Crystals that contain zinc: minimum direct gaps

Calculations with PBEsol in VASP give the minimum direct gaps shown here. The set holds 9 crystals that contain zinc. Each crystal structure was first relaxed with r2SCAN, then used in these calculations. The formula fixes the mean atomic mass. It is not an output of the calculations.

```
crystal            minimum direct gap (eV)  mean atomic mass (u)
Mg3Zn2Cd3Te8 (Pm)                      1.0                 97.61
Mg3Zn2Cd3Se8 (Pm)                      1.1                 73.29
Zn5HgSe2S4 (Cm)                        0.8                 67.81
Zn2Ge2AsP3 (C2)                        1.1                 55.48
Mg3Zn2Cd3S8 (Pm)                       1.8                 49.84
InGaZnO4 (R3m)                         1.2                 44.85
CsLiZnF4 (P4/mmm)                      5.1                 40.17
ZnF2 (rutile)                          3.3                 34.46
Ti2ZnGeO6 (R3)                         1.8                 32.97
```

Compare the two ends. CsLiZnF4 shows the largest minimum direct gap, 5.1 eV. Zn5HgSe2S4 shows the smallest minimum direct gap, 0.8 eV. Minimum direct gap and mean atomic mass tend to move in opposite directions. Where the minimum direct gap is larger, the mean atomic mass is mostly lower. One exception is CsLiZnF4 compared with Ti2ZnGeO6. The minimum direct gap of CsLiZnF4 is larger (5.1 eV against 1.8 eV). Its mean atomic mass, 40.17 u, is still higher than the 32.97 u of Ti2ZnGeO6. Consider the series Mg3Zn2Cd3S8 1.8 eV, Mg3Zn2Cd3Se8 1.1 eV, Mg3Zn2Cd3Te8 1.0 eV. One element moves down a group, and the minimum direct gap decreases each time.